Calculated longitudinal speed of sound, Poisson's ratio, volume per atom and density of crystals of three elements

We calculated the longitudinal speed of sound, Poisson's ratio, volume per atom and density of 9 crystals of three elements with PBE, using the unnamed code, and list them in the following table.

```
crystal,structure,longitudinal speed of sound (km/s),Poisson's ratio,volume per atom (Å³),density (g/cm³)
ScHO2,Pnma,7.4,0.26,10.1,3.2
WSiGe,Pmmn,6.1,0.18,14.5,10.8
Hf4CN3,Pm-3m,6.0,0.23,12.0,13.3
AlGa3Co4,Im-3m,5.8,0.31,11.9,8.3
TaIrO4,Cmmm,5.7,0.37,11.5,10.5
Fe3Co2Ni,P-3m1,5.3,0.40,11.5,8.3
Sn4As3P,Pm-3m,4.2,0.28,23.9,6.4
Y2Ga5In,I4/mmm,4.1,0.28,20.6,6.5
K2WCl6,Fm-3m,2.5,0.30,27.8,3.1
```

In most cases, the larger the volume per atom, the lower the longitudinal speed of sound. WSiGe runs against this trend: its volume per atom is larger than that of Fe3Co2Ni (14.5 Å³ against 11.5 Å³), yet its longitudinal speed of sound is higher (6.1 km/s against 5.3 km/s).